Calculated values of the electron affinity, minimum direct gap and ionisation energy follow for 9 films that contain carbon. The method is r2SCAN, and the program is GPAW.

\begin{tabular}{lrrrrr}
\hline
crystal & crystal structure & film & electron affinity (eV) & minimum direct gap (eV) & ionisation energy (eV) \\
\hline
MgC2(001) & I4/mmm & 16.9 Å & 4.62 & 2.64 & 6.966 \\
NaCNO(11-20) & R3m & 3.5 Å & 1.28 & 5.71 & 6.894 \\
CsCSN(100) & Pnma & 11.9 Å & 0.91 & 4.89 & 5.771 \\
SiC(11-20) & wurtzite & 7.7 Å, H-capped & 1.86 & 3.48 & 5.339 \\
Si2GeC(110) & I-42d & 3.5 Å & 4.24 & 1.26 & 5.123 \\
Ge3C2(110) & Imm2 & 11.4 Å & 4.49 & 0.38 & 4.780 \\
SnC(110) & zinc blende & 9.0 Å, H-capped & 2.56 & 2.11 & 4.632 \\
Cs2PtC2(11-20) & P-3m1 & 11.5 Å & 0.72 & 1.26 & 1.843 \\
Rb2PdC2(11-20) & P-3m1 & 5.3 Å & 0.41 & 1.28 & 1.440 \\
\hline
\end{tabular}

The minimum direct gap ranges from 0.38 eV for Ge3C2(110) to 5.71 eV for NaCNO(11-20). In most cases, a crystal whose ionisation energy is higher also has a larger minimum direct gap. An exception: Ge3C2(110), with a higher ionisation energy than Rb2PdC2(11-20) (4.780 eV against 1.440 eV), has a minimum direct gap of 0.38 eV, which is smaller than the 1.28 eV of Rb2PdC2(11-20). Likewise, MgC2(001) has a higher ionisation energy than CsCSN(100) (6.966 eV vs. 5.771 eV) and nevertheless a smaller minimum direct gap (2.64 eV vs. 4.89 eV). For MgC2(001), the ionisation energy is 6.966 eV and the minimum direct gap is 2.64 eV. For NaCNO(11-20), these are 6.894 eV and 5.71 eV. The ionisation energy is nearly the same, the minimum direct gap clearly is not.